# Density of states near the Fermi level and work function for films with (001) faces

The table below gives the density of states near the Fermi level and work function of 11 films with (001) faces, which I calculated with PBE in Quantum ESPRESSO 7.5.

```json
[
  {"crystal": "RhRuO4(001)", "crystal structure": "P2_1/c", "film": "7.7 Å", "DOS within 0.2 eV of the Fermi level (states/eV per atom)": 0.537, "work function (eV)": 5.4},
  {"crystal": "Al3Cu2Au(001)", "crystal structure": "–", "film": "13 Å, Au at the surface", "DOS within 0.2 eV of the Fermi level (states/eV per atom)": 0.302, "work function (eV)": 4.6},
  {"crystal": "NiCu2Sn(001)", "crystal structure": "Cmcm", "film": "8.6 Å", "DOS within 0.2 eV of the Fermi level (states/eV per atom)": 0.503, "work function (eV)": 4.6},
  {"crystal": "TiC(001)", "crystal structure": "rock salt", "film": "13.0 Å", "DOS within 0.2 eV of the Fermi level (states/eV per atom)": 0.135, "work function (eV)": 4.5},
  {"crystal": "CuAgSn(001)", "crystal structure": "I4/mmm", "film": "19.2 Å", "DOS within 0.2 eV of the Fermi level (states/eV per atom)": 0.328, "work function (eV)": 4.3},
  {"crystal": "WMoC(001)", "crystal structure": "P2_1/c", "film": "6.1 Å", "DOS within 0.2 eV of the Fermi level (states/eV per atom)": 0.729, "work function (eV)": 4.3},
  {"crystal": "TiAl2(001)", "crystal structure": "I4_1/amd", "film": "18.2 Å", "DOS within 0.2 eV of the Fermi level (states/eV per atom)": 0.458, "work function (eV)": 4.2},
  {"crystal": "MgZn(001)", "crystal structure": "C2/m", "film": "18.4 Å", "DOS within 0.2 eV of the Fermi level (states/eV per atom)": 0.359, "work function (eV)": 3.7},
  {"crystal": "NaHg(001)", "crystal structure": "–", "film": "8 Å, Hg at the surface", "DOS within 0.2 eV of the Fermi level (states/eV per atom)": 0.448, "work function (eV)": 2.9},
  {"crystal": "Ta4N5(001)", "crystal structure": "I4/m", "film": "6.4 Å", "DOS within 0.2 eV of the Fermi level (states/eV per atom)": 0.340, "work function (eV)": 2.8},
  {"crystal": "LaSe(001)", "crystal structure": "–", "film": "9 Å, La at the surface", "DOS within 0.2 eV of the Fermi level (states/eV per atom)": 0.495, "work function (eV)": 2.4}
]
```

At the top end of work function is RhRuO4(001) with 5.4 eV. At the bottom end is LaSe(001) with 2.4 eV. The work function and the density of states near the Fermi level do not follow each other in any clear way here.